# Calculated net spin moment per atom and formation energy, crystals that contain molybdenum

The table lists net spin moment per atom and formation energy for 7 crystals that contain molybdenum. We compute all values with r2SCAN in the unnamed plane-wave code.

| crystal | structure | net moment per atom (μB) | formation energy (eV/atom) |
|---|---|---|---|
| ZrHfMo2O8 | C222 | 0.33 | -2.77 |
| Fe3Mo3Sn2 | P-6m2 | 0.99 | 0.18 |
| MoSnO4 | Cmmm | 0.33 | -1.89 |
| Ba2FeMoO6 | Fm-3m | 0.40 | -2.58 |
| MoSnO4 | I4_1md | 0.33 | -1.92 |
| Sr2WMoO6 | Fm-3m | 0.20 | -2.64 |
| Sr2CrMoO6 | Fm-3m | 0.20 | -2.78 |

Among these crystals, Fe3Mo3Sn2 shows the highest formation energy (0.18 eV/atom), while Sr2CrMoO6 shows the lowest (-2.78 eV/atom). The net spin moment per atom and the formation energy tend to rise together here: a larger net spin moment per atom usually comes with a higher formation energy. Ba2FeMoO6 and MoSnO4 (Cmmm) do not fit the tendency. With the larger net spin moment per atom (0.40 μB against 0.33 μB), Ba2FeMoO6 still has the lower formation energy (-2.58 eV/atom against -1.89 eV/atom).